This entry records calculated change in volume per atom and distance to the site's neighbours for 16 point defects in crystals that contain tungsten. All values were obtained with PBE as implemented in CP2K.

```
crystal,crystal structure,defect,change in volume (%),mean distance to neighbours (Å)
TiTaW2,P2/m,25% Bi,6.7,3.048
Re2WO9,P4/mmm,11.1% N,4.8,1.954
ZrWS4,Pc,6.25% Sb,2.8,3.050
WMo7N8,P-6m2,12.5% B,1.4,2.229
HfWO5,Pmm2,5% N,1.1,2.015
WO3,Cmcm,12.5% Nb,1.0,1.999
WO2,rutile,25% N,1.0,1.978
TaW2,Fmmm,"12.5% Nb, −1.2% biaxial strain in the (001) plane",0.8,2.964
TaWMo2,P2/m,12.5% Zr,0.6,2.808
Nb3W3C5,Cm,6.67% B,0.4,2.213
Nb3W2C2N3,P3m1,12.5% B,0.4,2.239
K2WCl6,Fm-3m,"Tl-doped, cell of 36 atoms",0.3,3.549
Al10WMo,P312,10% Zn,0.1,2.788
W2MoSi6,C222,"V-doped, cell of 36 atoms",-0.5,2.589
AlWN2,P3m1,25% Co,-0.6,1.871
WMoB4,R3m,6.25% C,-0.6,1.696
```

The mean change in volume per atom is 2.7 % among the 3 crystals that contain tantalum and 0.9 % among those that do not. Comparing the change in volume per atom with the distance to the site's neighbours across the table reveals no clear pattern.